## Crystals with the rutile structure compared by width of the top valence band, shortest interatomic distance, density and volume per atom

Below are the width of the top valence band, shortest interatomic distance, density and volume per atom of 6 crystals with the rutile structure. Each value comes from an r2SCAN calculation carried out in the unnamed code.

| crystal | top valence band width (eV) | shortest distance (Å) | density (g/cm³) | volume per atom (Å³) |
|---|---|---|---|---|
| HgBr2 | 0.7 | 2.735 | 6.1 | 32.77 |
| MgF2 | 0.9 | 1.982 | 3.2 | 10.88 |
| SnO2 | 1.3 | 2.059 | 6.9 | 12.09 |
| TiO2 | 1.6 | 1.948 | 4.2 | 10.41 |
| GeO2 | 1.9 | 1.877 | 6.2 | 9.32 |
| SiO2 | 2.7 | 1.760 | 4.3 | 7.79 |

Among these crystals, HgBr2 has the smallest width of the top valence band, 0.7 eV, and SiO2 the largest, 2.7 eV. Crystals with a larger volume per atom tend to have a smaller width of the top valence band. One exception is SnO2, which has a larger volume per atom than MgF2 (12.09 Å³ against 10.88 Å³) but a larger width of the top valence band (1.3 eV against 0.9 eV).